The following table gives calculated values for the longitudinal speed of sound, mean nearest-neighbour distance and transverse speed of sound of 9 crystals of space group P2 that contain oxygen. The calculations were carried out in MACE 0.3.16 with MACE-MPA-0. Unlike the other columns, the mean atomic mass does not come from the calculations but from the formula of each crystal.

| crystal | longitudinal speed of sound (km/s) | mean nearest-neighbour distance (Å) | transverse speed of sound (km/s) | mean atomic mass (u) |
|---|---|---|---|---|
| HfTa2NiO8 | 5.57 | 1.969 | 2.9 | 60.59 |
| TiSiO4 | 4.42 | 1.684 | 2.9 | 23.32 |
| TaNbAl2O8 | 7.12 | 1.918 | 3.8 | 37.98 |
| MgZrTa2O8 | 5.89 | 1.970 | 3.1 | 50.45 |
| MgHfTa2O8 | 5.61 | 1.967 | 3.0 | 57.72 |
| MgTiTa2O8 | 6.12 | 1.934 | 3.3 | 46.84 |
| Hf2TiSi3O12 | 4.93 | 1.697 | 2.5 | 37.84 |
| LaYTaNbO8 | 5.75 | 2.006 | 3.0 | 52.47 |
| YScTa2O8 | 5.61 | 1.979 | 2.8 | 51.98 |

Of the crystals in the table, TaNbAl2O8 has the highest transverse speed of sound, 3.8 km/s, and Hf2TiSi3O12 has the lowest, 2.5 km/s. In most cases, a crystal whose transverse speed of sound is higher also has a longitudinal speed of sound that is higher. The tendency does not hold for every pair. Compare HfTa2NiO8 and YScTa2O8: HfTa2NiO8 has the higher transverse speed of sound (2.9 km/s against 2.8 km/s), while its longitudinal speed of sound is lower (5.57 km/s against 5.61 km/s). If we separate the 3 crystals that contain hafnium from the rest, we find an average transverse speed of sound of 2.8 km/s for this group and 3.1 km/s for the remaining crystals. In the series MgTiTa2O8 3.3 km/s, MgZrTa2O8 3.1 km/s, MgHfTa2O8 3.0 km/s, a single element is replaced by the next one down its group, and each replacement lowers the transverse speed of sound.